Computed volume per atom, density and minimum direct gap for a set of crystals of three elements

We calculate the volume per atom, density and minimum direct gap of 7 crystals of three elements with PBEsol, using GPAW, and collect the results in the table below. The mean atomic mass is not a result of the calculations. It follows directly from the formula.

```
crystal       structure  volume per atom (Å³)  density (g/cm³)  minimum direct gap (eV)  mean atomic mass (u)
Si2GeN4            Imma                   8.9             4.92                     1.85                 26.40
CsPbI3             Amm2                  47.1             5.08                     1.28                144.16
Na2Ge2Se5          Cmcm                  27.2             3.98                     1.60                 65.12
TiFeTe     half-Heusler                  16.3             7.84                     1.50                 77.10
YSF                R-3m                  18.9             4.11                     3.40                 46.65
Li2HCl             R-3m                  12.8             1.63                     3.88                 12.58
GaCuI4              I-4                  35.8             4.96                     1.65                106.81
```

The density is highest for TiFeTe, at 7.84 g/cm³, and lowest for Li2HCl, at 1.63 g/cm³. You can see a tendency for the minimum direct gap to be smaller where the density is higher. Compare Si2GeN4 and Na2Ge2Se5: the density is 4.92 g/cm³ for Si2GeN4 and 3.98 g/cm³ for Na2Ge2Se5, while the minimum direct gap is 1.85 eV and 1.60 eV. So Si2GeN4 has the higher density but a larger minimum direct gap.